**Formation energy, shear modulus, Poisson's ratio and longitudinal speed of sound across crystals of space group Im-3m**

The 10 crystals of space group Im-3m in the table below are compared by their formation energy, shear modulus, Poisson's ratio and longitudinal speed of sound. Every entry is a calculated value, obtained with SevenNet-l3i5 as implemented in SevenNet.

\begin{tabular}{lrrrr}
\hline
crystal & formation energy (eV/atom) & shear modulus (GPa) & Poisson's ratio & longitudinal speed of sound (km/s) \\
\hline
Y4In3Cu & -0.42 & 16.93 & 0.37 & 3.7 \\
CsK3Br4 & -1.78 & 6.66 & 0.31 & 2.7 \\
Ba4Zr3HfO12 & -3.27 & 90.67 & 0.25 & 6.5 \\
Cd7Pd3 & -0.23 & 10.24 & 0.42 & 3.0 \\
Y4InCu3 & -0.28 & 24.75 & 0.34 & 4.1 \\
Ti3Co5 & -0.37 & 39.00 & 0.39 & 5.4 \\
Al7Pd3 & -0.59 & 24.26 & 0.41 & 5.6 \\
Ti3Ru5 & -0.48 & 67.84 & 0.38 & 6.1 \\
YAl3F12 & -3.67 & 46.52 & 0.31 & 7.6 \\
Cs3KBr4 & -1.81 & 6.33 & 0.31 & 2.4 \\
\hline
\end{tabular}

Broadly speaking, formation energy and Poisson's ratio increase together in this table. The trend fails for Y4InCu3 against Al7Pd3: Y4InCu3 leads in formation energy (-0.28 eV/atom against -0.59 eV/atom), but its Poisson's ratio is lower (0.34 against 0.41).